For 18 crystals that contain palladium, this entry gives Fermi velocity, net spin moment per atom and degree of spin polarisation near the Fermi level as obtained from PBE calculations in FLEUR. All structures were first relaxed with PBEsol.

| crystal | mean Fermi velocity (×10⁵ m/s) | net moment per atom (μB) | degree of spin polarisation (%) |
|---|---|---|---|
| Ni2Pd (Immm) | 2.5 | 0.558 | 81.1 |
| CoNiPd2 (P2/m) | 2.5 | 0.814 | 77.1 |
| Ni2Pd (I4/mmm) | 2.7 | 0.558 | 76.6 |
| Ni2AuPd (I-4m2) | 2.3 | 0.353 | 76.2 |
| CoPd (NiAs type) | 3.4 | 1.104 | 73.7 |
| Ni2PdPt (R-3m) | 3.0 | 0.527 | 72.3 |
| CoNi2Pd (P-6m2) | 2.8 | 0.841 | 70.4 |
| Co2PdPt (C2/m) | 3.2 | 1.065 | 69.1 |
| FePd (WC type) | 3.5 | 1.558 | 68.6 |
| Fe3Pd (Cu3Au type) | 3.2 | 2.082 | 67.7 |
| FeCo2Pd (P2/m) | 3.1 | 1.613 | 67.6 |
| Fe2CoPd (Cmmm) | 3.1 | 1.839 | 65.0 |
| Ni3Pd (Fm-3m) | 2.5 | 0.488 | 56.5 |
| CoPd (P-3m1) | 3.9 | 1.046 | 55.9 |
| Fe2PdPt (P4/mmm) | 4.3 | 1.609 | 48.8 |
| TiCu2Pd (P4/mmm) | 1.9 | 0.312 | 29.7 |
| Mn2PdPt (F-43m) | 3.0 | 1.965 | 18.0 |
| MnPd2Ge (Heusler) | 5.7 | 1.008 | 11.6 |

In this set the Fermi velocity is highest for MnPd2Ge (5.7 ×10⁵ m/s) and lowest for TiCu2Pd (1.9 ×10⁵ m/s). The net spin moment per atom and the Fermi velocity mostly rise together in this table. Compared with MnPd2Ge, Mn2PdPt has a larger net spin moment per atom, 1.965 μB against 1.008 μB. Even so, its Fermi velocity of 3.0 ×10⁵ m/s is lower than that of MnPd2Ge, 5.7 ×10⁵ m/s. In the comparison of Fe2CoPd with CoPd (P-3m1), too, the tendency does not hold. With 1.839 μB, Fe2CoPd has the larger net spin moment per atom of the two (CoPd (P-3m1): 1.046 μB), yet its Fermi velocity of 3.1 ×10⁵ m/s is lower than the 3.9 ×10⁵ m/s found for CoPd (P-3m1).